## Calculated elastic constant C12, maximum zone-centre phonon frequency without LO shift and elastic constant C11 for crystals with the Heusler structure that contain copper

The following table gives calculated elastic constant C12, maximum zone-centre phonon frequency without LO shift and elastic constant C11 for 15 crystals with the Heusler structure that contain copper. The calculations used PET-OMAD-S and were carried out with UPET. The mean atomic mass is determined by the formula and is therefore independent of the method used.

| crystal | mean atomic mass (u) | C12 (GPa) | max. phonon at Γ, no LO shift (cm⁻¹) | C11 (GPa) |
|---|---|---|---|---|
| TaCuRu2 | 112 | 219 | 199.4 | 283.0 |
| TiTaCu2 | 89 | 165 | 235.3 | 142.6 |
| TiGaCu2 | 61 | 128 | 243.2 | 141.4 |
| HfZnCu2 | 93 | 121 | 193.9 | 157.7 |
| TiAlCu2 | 50 | 119 | 281.6 | 157.5 |
| TiInCu2 | 72 | 113 | 213.9 | 148.5 |
| HfInCu2 | 105 | 107 | 171.4 | 163.2 |
| ScGaCu2 | 60 | 97 | 257.7 | 131.6 |
| LiCu2Si | 41 | 96 | 440.0 | 132.4 |
| LiZnCu2 | 50 | 92 | 427.8 | 94.0 |
| MgZnCu2 | 54 | 88 | 289.2 | 102.8 |
| LiAlCu2 | 40 | 83 | 430.6 | 107.0 |
| LuTlCu2 | 127 | 77 | 147.5 | 114.7 |
| YInCu2 | 83 | 72 | 190.7 | 128.1 |
| YCu2Pb | 106 | 68 | 167.2 | 105.9 |

- Values of the elastic constant C12 lie between 68 GPa, for YCu2Pb, and 219 GPa, for TaCuRu2.
- A higher elastic constant C12 goes, for most of the crystals, with a higher elastic constant C11.
- The tendency does not hold for TiTaCu2 and HfInCu2. Although the elastic constant C12 of TiTaCu2 is higher (165 GPa compared with 107 GPa), its elastic constant C11, 142.6 GPa, is lower than that of HfInCu2, 163.2 GPa.
- Moving down the group does not give a uniform change in the elastic constant C12: TiAlCu2 119 GPa, TiGaCu2 128 GPa, TiInCu2 113 GPa.